Comparison of films that contain silver by surface energy, work function and mean nearest-neighbour distance

The table below lists the surface energy, work function and mean nearest-neighbour distance of 8 films that contain silver. All values were calculated with PBE in VASP.

```
crystal          crystal structure    film  surface energy (J/m²)  work function (eV)  mean nearest-neighbour distance (Å)
In2Ag(101)                  I4/mcm   8.9 Å                  0.425                3.92                               2.9162
Al2CuAg(010)                    Cm   4.4 Å                  0.939                4.24                               2.5620
NiAg(11-20)                WC type   6.8 Å                  1.035                4.33                               2.5010
Al2NiAg(010)                  C2/m   7.1 Å                  1.256                4.41                               2.5355
AgAu(110)                   P4/mmm  10.3 Å                  0.855                4.55                               2.8876
Al2NiCu2Ag(110)               P4mm   4.3 Å                  1.135                4.63                               2.5015
Ag2PdO2(010)                  Immm   6.8 Å                  0.713                5.01                               2.1473
ZnAg2SnO4(010)                C2/m   4.8 Å                  0.876                5.15                               2.0089
```

The surface energy does not appear to depend in any clear way on the mean nearest-neighbour distance for these crystals. The surface energy spans a range from 0.425 J/m² for In2Ag(101) up to 1.256 J/m² for Al2NiAg(010), which mark the lowest and highest values in the set. A similar mean nearest-neighbour distance does not guarantee a similar surface energy. Compare In2Ag(101) (2.9162 Å, 0.425 J/m²) with AgAu(110) (2.8876 Å, 0.855 J/m²).